Calculated minimum direct gap and ionisation energy for films with (010) faces that contain selenium

This table holds the minimum direct gap and ionisation energy of 12 films with (010) faces that contain selenium, calculated with HSE06@PBE in GPAW. The structures were relaxed beforehand with PBEsol, not with the method used here.

\begin{tabular}{lrrrr}
\hline
crystal & crystal structure & film & minimum direct gap (eV) & ionisation energy (eV) \\
\hline
SnPb2TeSe2(010) & Imm2 & 6.2 Å & 1.2 & 4.322 \\
NaLiAl2Se4(010) & C222\_1 & 9.6 Å & 2.1 & 5.023 \\
BiSb3Te4Se2(010) & Cm & 4.2 Å & 1.9 & 5.203 \\
PdPtSe4(010) & P2\_1/c & 8.9 Å & 1.0 & 5.271 \\
Bi2Se3(010) & Pnma & 6.2 Å & 1.9 & 5.333 \\
BiSbSe3(010) & Cc & 7.5 Å & 1.9 & 5.568 \\
BaSeS(010) & Cc & 4.8 Å & 2.8 & 5.905 \\
AlGaSe3(010) & Cm & 7.6 Å & 1.8 & 5.905 \\
Cd3Se2S(010) & Imm2 & 12.7 Å & 2.1 & 6.349 \\
K4SeC4S3N4(010) & – & 13 Å, Se at the surface & 5.1 & 6.546 \\
Zn2SeS(010) & Cm & 9.7 Å & 3.2 & 6.566 \\
Mg3Se2S(010) & Cmc2\_1 & 10.8 Å & 3.7 & 6.886 \\
\hline
\end{tabular}

Of all entries, Mg3Se2S(010) comes out with the highest ionisation energy (6.886 eV). The lowest ionisation energy is that of SnPb2TeSe2(010), at 4.322 eV. As a rule in this table, a higher ionisation energy goes together with a larger minimum direct gap. I note AlGaSe3(010) against NaLiAl2Se4(010) as an exception: the ionisation energy is 5.905 eV vs. 5.023 eV, so the ionisation energy of AlGaSe3(010) is higher, while its minimum direct gap, 1.8 eV, is smaller than the 2.1 eV I get for NaLiAl2Se4(010). The 5 crystals that contain sulfur have a mean ionisation energy of 6.450 eV, the others one of 5.232 eV.